### Platinum vacancies: defect formation energy, maximum shift of a host atom and outward shift of the neighbours

The table lists the defect formation energy, maximum shift of a host atom and outward shift of the neighbours of 7 platinum vacancies, which we calculate with MACE-MPA-0 in MACE.

```
crystal	crystal structure	defect	defect formation energy (eV)	max. shift of a host atom (Å)	mean outward shift of neighbours (Å)
MnPt8	I4/mmm	Pt vacancy (next to 1 Mn and 11 Pt), cell of 26 atoms	1.318	0.068	-0.05
PtSb2	Pa-3	Pt vacancy, cell of 23 atoms	2.712	0.083	-0.05
PtRu2	Immm	Pt vacancy, cell of 26 atoms	2.386	0.104	-0.04
Fe6CoPt	R-3m	Pt vacancy, cell of 31 atoms	2.528	0.146	-0.05
LiCdPtSn	F-43m	Pt vacancy, cell of 31 atoms	1.704	0.147	-0.10
YGa3Pt	I-4m2	Pt vacancy, cell of 24 atoms	1.822	0.229	-0.23
Ti2NiPtSi2	Pmn2_1	Pt vacancy, cell of 23 atoms	2.653	0.270	-0.07
```

Where the maximum shift of a host atom is larger, the outward shift of the neighbours is usually smaller. One exception involves the Pt vacancy in PtRu2 and the Pt vacancy in MnPt8. The maximum shift of a host atom of the Pt vacancy in PtRu2 is larger (0.104 Å against 0.068 Å), but its outward shift of the neighbours is larger (−0.04 Å against −0.05 Å). The table places the Pt vacancy in PtRu2 at the top in outward shift of the neighbours, with −0.04 Å, and the Pt vacancy in YGa3Pt at the bottom, with −0.23 Å. All defects here carry no charge. Their energies assume that atoms are exchanged with the pure elements.